In this experiment the volume per atom and formation energy of 15 crystals that contain silicon were computed with PBE, and VASP was used for all runs. The table collects the results.

| crystal | structure | volume per atom (Å³) | formation energy (eV/atom) |
|---|---|---|---|
| Si2Sn | P3m1 | 25.29 | 0.18 |
| Zr3Ti4VSi8 | Pmm2 | 15.96 | -0.47 |
| Si2Ge | C2/m | 21.41 | 0.03 |
| Si21GeSn2 | Cmm2 | 22.86 | 0.14 |
| Sc2ZrSiO7 | Cm | 13.47 | -3.27 |
| AuSi2Pb2 | Aea2 | 23.66 | 0.12 |
| Hf2TiTaSi4 | Pmm2 | 16.48 | -0.40 |
| Nb4Si3C | Pm-3m | 15.63 | -0.05 |
| TiSiO4 | F222 | 16.96 | -2.91 |
| Nd2Fe3CoSi4 | P-4m2 | 15.67 | -0.67 |
| Si3Pb | Fmm2 | 26.38 | 0.35 |
| TiNbSi4 | Amm2 | 14.67 | -0.49 |
| TiCo2PtSi4 | Pm | 13.64 | -0.50 |
| Si5GeP7N | Pm | 21.24 | -0.20 |
| ScCoNiSi3 | I4/mmm | 14.27 | -0.64 |

The volume per atom spans from 13.47 Å³ for Sc2ZrSiO7 to 26.38 Å³ for Si3Pb. As a rule, where the formation energy is higher, the volume per atom is larger too. The formation energy of Nb4Si3C is higher than that of TiSiO4, -0.05 eV/atom compared with -2.91 eV/atom, and still its volume per atom is smaller: 15.63 Å³ for Nb4Si3C, 16.96 Å³ for TiSiO4. The comparison of TiNbSi4 with Nd2Fe3CoSi4 shows yet another exception of the same kind. With -0.49 eV/atom, TiNbSi4 has the higher formation energy (against -0.67 eV/atom for Nd2Fe3CoSi4), and still its volume per atom, 14.67 Å³, is smaller than the 15.67 Å³ obtained for Nd2Fe3CoSi4.